Calculated formation energy and extinction coefficient at 589 nm of crystals of two elements

Calculations with rev-vdW-DF2, run in VASP, provide the formation energy and extinction coefficient at 589 nm of the 11 crystals of two elements below.

| crystal | formation energy (eV/atom) | extinction coefficient at 589 nm |
|---|---|---|
| MoO3 (P2_1/m) | -2.08 | 0.00 |
| Sn2O3 (R-3) | -1.64 | 0.00 |
| Ge2O3 (R-3) | -1.61 | 0.00 |
| HfS2 (P6_3/mmc) | -1.51 | 1.12 |
| CO2 (Cmce) | -1.38 | 0.00 |
| PbO (Pbcm) | -1.24 | 0.03 |
| TaS2 (R-3m) | -1.18 | 1.56 |
| MoSe2 (P6_3/mmc) | -0.68 | 1.51 |
| SnS (Cmcm) | -0.59 | 2.74 |
| TiSe5 (Cmcm) | -0.59 | 2.32 |
| SnSe (Pnma) | -0.47 | 2.62 |

A higher extinction coefficient at 589 nm generally goes along with a higher formation energy in this table, although the trend is not strict. Compared with CO2, HfS2 has a higher extinction coefficient at 589 nm (1.12 against 0.00) and still a formation energy that is lower (-1.51 eV/atom against -1.38 eV/atom). The mean extinction coefficient at 589 nm is 0.01 for the 5 crystals that contain oxygen and 1.98 for all other entries.